Point defects in crystals that contain tin, calculated maximum atomic spin moment and gap between filled and empty levels

The table lists maximum atomic spin moment and gap between filled and empty levels for 8 point defects in crystals that contain tin. All values were calculated with HSEsol in the unnamed code. Relaxation of the structures was done earlier with PBE, not with the method used here.

```
crystal     crystal structure                                     defect  max. spin moment of an atom (μB)  gap between filled and empty levels (eV)
Zn2GeSnN4                  Pc  N vacancy (site 4 of 4), cell of 31 atoms                             0.093                                      0.32
Cu2ZnSnS4               I-42m        Zn-on-Sn antisite, cell of 32 atoms                             0.127                                      0.00
Si3Ge2SnN8                 Pm                 Al-doped, cell of 42 atoms                             0.228                                      0.00
ZnSnP2                  P-4m2               Sn vacancy, cell of 31 atoms                             0.238                                      0.00
Ce2SiSnO8               I-4m2          Cu interstitial, cell of 37 atoms                             0.479                                      0.00
Sn3N4                  P6_3/m                  C-doped, cell of 28 atoms                             0.547                                      1.16
SnSO                    P2_13                  N-doped, cell of 48 atoms                             0.702                                      0.49
SiGeSnN4                   Pm                  V-doped, cell of 28 atoms                             0.727                                      2.09
```

For V-doped SiGeSnN4 the maximum atomic spin moment is 0.727 μB, the largest value here. For the N vacancy in Zn2GeSnN4 it is 0.093 μB, the smallest value. A larger maximum atomic spin moment tends to go with a larger gap between filled and empty levels. This is a tendency, not a strict rule. The tendency does not hold for the Sn vacancy in ZnSnP2 and the N vacancy in Zn2GeSnN4. Here the Sn vacancy in ZnSnP2 has the larger maximum atomic spin moment, 0.238 μB against 0.093 μB, but a smaller gap between filled and empty levels, 0.00 eV against 0.32 eV.